# A table of band gap and volume per atom for crystals of space group I4/mmm that contain oxygen

The table lists the band gap and volume per atom of 10 crystals of space group I4/mmm that contain oxygen. All values were calculated with r2SCAN+rVV10 in VASP 6.6.1.

\begin{tabular}{lrr}
\hline
crystal & band gap (eV) & volume per atom (Å³) \\
\hline
Ba2ScGaO4F2 & 4.1 & 13.529 \\
Lu2MgO4 & 3.9 & 11.371 \\
MgSc2O4 & 2.9 & 10.692 \\
La2MgO4 & 2.8 & 13.402 \\
BaLi2Ta2O7 & 2.7 & 11.907 \\
Sc2SeO2 & 1.6 & 14.698 \\
Zr4GeO10 & 0.5 & 10.605 \\
Ti2CO2 & 0.0 & 12.576 \\
MgGa2O4 & 0.0 & 10.334 \\
Sr2RuO4 & 0.0 & 13.525 \\
\hline
\end{tabular}

The volume per atom ranges from 10.334 Å³ for MgGa2O4 to 14.698 Å³ for Sc2SeO2. We find no clear link between volume per atom and band gap in these crystals. La2MgO4 and Sr2RuO4 have nearly the same volume per atom, 13.402 Å³ and 13.525 Å³. Their band gaps differ clearly: 2.8 eV and 0.0 eV.